# Point defects in crystals that contain cobalt: distance to the site's neighbours and change in volume per atom

Listed here are 12 point defects in crystals that contain cobalt together with their distance to the site's neighbours and change in volume per atom, each calculated with PBE in VASP 6.6.1.

```
crystal     crystal structure                      defect  mean distance to neighbours (Å)  change in volume (%)
CoPdO2                   R-3m  Sb-doped, cell of 28 atoms                           2.0367                  5.34
Co2NiSi6                 Immm                      25% Cu                           2.3981                  2.21
Co3IrSi4                   R3                    12.5% Ge                           2.6474                  1.51
InCoO3               P6_3/mmc  Zn-doped, cell of 30 atoms                           2.0668                  1.47
Fe6Co6NiPt               P4mm                    16.7% Ru                           2.7326                  1.46
CoSb3                    Im-3                    12.5% Ni                           2.5742                  0.85
FeCo2Si               Heusler                    12.5% Ge                           2.4722                  0.83
TiCoNiSi6                P3m1                    4.17% Ga                           2.5761                  0.75
Al4Co                    R-3m                    14.3% Mn                           2.5497                  0.52
ZrCoP2                 P4/nmm                    12.5% Hf                           2.8120                 -0.31
GaCo                CsCl type  Cu-doped, cell of 32 atoms                           2.5236                 -0.45
Al6CoRh                 P-6m2  Si-doped, cell of 32 atoms                           2.3787                 -0.51
```

No clear relation between the change in volume per atom and the distance to the site's neighbours is apparent in this table. The largest change in volume per atom in the table belongs to Sb-doped CoPdO2, at 5.34 %. The smallest belongs to Si-doped Al6CoRh, at -0.51 %.